The table lists the formation energy, net spin moment per atom outside the frozen 4f shells and volume per atom of 13 crystals that contain holmium, calculated with PBE+U in VASP 6.6.1. No calculation is needed for the mean atomic mass, which follows from the formula.

| crystal | formation energy (eV/atom) | mean atomic mass (u) | net moment per atom, without frozen 4f (μB) | volume per atom (Å³) |
|---|---|---|---|---|
| Gd3Ho2Ga3 (P6_3/mcm) | -0.46 | 126.3 | 3.01 | 26.61 |
| Ho3Mn2O7 (Cmcm) | -3.15 | 59.7 | 0.00 | 12.71 |
| BaHoFe2O5 (Pmma) | -2.60 | 54.9 | 0.00 | 13.40 |
| EuHo2WB7 (Cmcm) | -0.42 | 67.4 | 0.64 | 12.09 |
| Ho2V2O7 (Fd-3m) | -3.25 | 49.4 | 0.18 | 11.65 |
| Gd2Ho3Mn15 (R-3m) | 0.34 | 81.7 | 1.75 | 17.39 |
| Gd4Ho8Co5Bi (Immm) | -0.26 | 136.2 | 1.59 | 24.67 |
| EuHo2O4 (Pnma) | -3.76 | 78.0 | 1.00 | 14.70 |
| BaHo2Ni2O7 (C2/m) | -2.60 | 58.0 | 0.17 | 12.37 |
| Ho2NiRuO6 (P2_1/c) | -2.69 | 58.6 | 0.00 | 11.43 |
| SrHoMn4O7 (Cmc2_1) | -2.47 | 44.9 | 0.05 | 14.96 |
| Eu2Ho2C5 (Pbam) | -0.01 | 77.1 | 0.00 | 17.84 |
| Eu3Ho5Cd2Rh2 (F-43m) | -0.34 | 142.6 | 1.87 | 28.21 |

Eu3Ho5Cd2Rh2 has the largest volume per atom in the table, 28.21 Å³, and Ho2NiRuO6 the smallest, 11.43 Å³. Volume per atom and mean atomic mass mostly rise together: a larger volume per atom usually means a higher mean atomic mass. This does not hold for SrHoMn4O7 and EuHo2WB7. The volume per atom of SrHoMn4O7, 14.96 Å³, exceeds the 12.09 Å³ of EuHo2WB7, but the mean atomic mass of SrHoMn4O7 is lower: 44.9 u against 67.4 u.